## The elastic constant C44 and minimum optical phonon frequency of crystals of space group P6_3/m from calculation

Listed in the table are the elastic constant C44 and minimum optical phonon frequency of 6 crystals of space group P6_3/m, computed with PBEsol using the unnamed code.

```
crystal   C44 (GPa)  min. optical phonon at Γ (cm⁻¹)
Sn3P4            12                           -150.2
Si3As3N          35                             48.4
BaMo3Te3         42                             54.7
Ge3N4            65                            105.0
Ti4Al3           68                            151.2
Si3N4            97                            174.0
```

At one end of the range is Si3N4, whose minimum optical phonon frequency is highest in the table at 174.0 cm⁻¹, and at the other end is Sn3P4, whose minimum optical phonon frequency is lowest, at -150.2 cm⁻¹. Sorted by elastic constant C44, the crystals appear in exactly the order they take when sorted by minimum optical phonon frequency. There is no exception here. The phonon frequencies in the table include negative values. By convention these represent imaginary frequencies, which indicate that this form of the structure is not stable.